# Electron affinity and minimum direct gap of films that contain zinc

The 10 films that contain zinc in the following table were each treated with PW91 in VASP, and the table shows the calculated electron affinity and minimum direct gap. Before these calculations, all structures were relaxed using PBEsol.

<table>
<tr><th>crystal</th><th>crystal structure</th><th>film</th><th>electron affinity (eV)</th><th>minimum direct gap (eV)</th></tr>
<tr><td>ZnO(10-10)</td><td>wurtzite</td><td>8.4 Å</td><td>4.77</td><td>1.059</td></tr>
<tr><td>HgZnTe2(11-20)</td><td>R3m</td><td>8.9 Å</td><td>3.96</td><td>1.129</td></tr>
<tr><td>Zn2HgTe2Se(11-20)</td><td>P3m1</td><td>8.6 Å</td><td>3.94</td><td>1.293</td></tr>
<tr><td>ZnHgSeS(11-20)</td><td>P3m1</td><td>8.0 Å</td><td>4.36</td><td>1.324</td></tr>
<tr><td>ZnCdTe2(110)</td><td>I-42d</td><td>8.9 Å</td><td>3.62</td><td>1.649</td></tr>
<tr><td>ZnTe(110)</td><td>zinc blende</td><td>10.7 Å</td><td>3.40</td><td>1.772</td></tr>
<tr><td>ZnCdSeS(11-20)</td><td>R3m</td><td>8.1 Å</td><td>4.07</td><td>1.834</td></tr>
<tr><td>MgZnTe2(11-20)</td><td>R3m</td><td>11.0 Å</td><td>3.52</td><td>1.978</td></tr>
<tr><td>ZnCdSe2(11-20)</td><td>P3m1</td><td>4.1 Å</td><td>3.58</td><td>2.407</td></tr>
<tr><td>TiZnO3(0001)</td><td>R-3</td><td>9.2 Å</td><td>3.39</td><td>3.193</td></tr>
</table>

If the crystals are compared in pairs, the one with the larger electron affinity usually has the smaller minimum direct gap. The trend does not hold everywhere. Compare ZnHgSeS(11-20) and HgZnTe2(11-20), with an electron affinity of 4.36 eV and 3.96 eV respectively. Although ZnHgSeS(11-20) has the larger electron affinity, its minimum direct gap of 1.324 eV is larger than the 1.129 eV found for HgZnTe2(11-20).

The electron affinity ranges from 3.39 eV for TiZnO3(0001) to 4.77 eV for ZnO(10-10). The electron affinity hardly distinguishes ZnTe(110) from TiZnO3(0001), with 3.40 eV against 3.39 eV. The minimum direct gap, by contrast, is 1.772 eV for ZnTe(110) and 3.193 eV for TiZnO3(0001).